### Calculated density, formation energy and mean nearest-neighbour distance for crystals that contain beryllium

For 8 crystals that contain beryllium we calculated the density, formation energy and mean nearest-neighbour distance with r2SCAN+D3(BJ) in GPAW 26.7.0, and the table collects the results. Keep in mind that the mean atomic mass comes from the formula, not from the calculations.

| crystal | density (g/cm³) | mean atomic mass (u) | formation energy (eV/atom) | mean nearest-neighbour distance (Å) |
|---|---|---|---|---|
| Mg3BeC2 (Pn-3m) | 2.527 | 17.66 | 0.24 | 2.244 |
| BeCl2 (CdI2 type) | 2.582 | 26.64 | -1.40 | 2.253 |
| RbBe2BO3F2 (R32) | 3.053 | 22.26 | -3.02 | 1.599 |
| Be2Br3Cl (Cm) | 3.198 | 48.86 | -1.40 | 2.111 |
| CsBe2BO3F2 (R32) | 3.417 | 27.53 | -3.02 | 1.619 |
| Be4IBr6Cl (Pm) | 3.456 | 56.49 | -1.30 | 2.171 |
| Be2IBr3 (Cm) | 3.673 | 64.11 | -1.21 | 2.231 |
| BeTe (rock salt) | 6.020 | 68.31 | 0.11 | 2.661 |

If you sort by formation energy, the mean nearest-neighbour distance tends to climb along with it. It is a tendency, not a strict rule. Not every pair fits. For Be2IBr3 the formation energy is -1.21 eV/atom and for BeCl2 it is -1.40 eV/atom, so Be2IBr3 is ahead there. Its mean nearest-neighbour distance, however, is smaller: 2.231 Å for Be2IBr3, 2.253 Å for BeCl2. The mean nearest-neighbour distance is largest for BeTe (2.661 Å) and smallest for RbBe2BO3F2 (1.599 Å).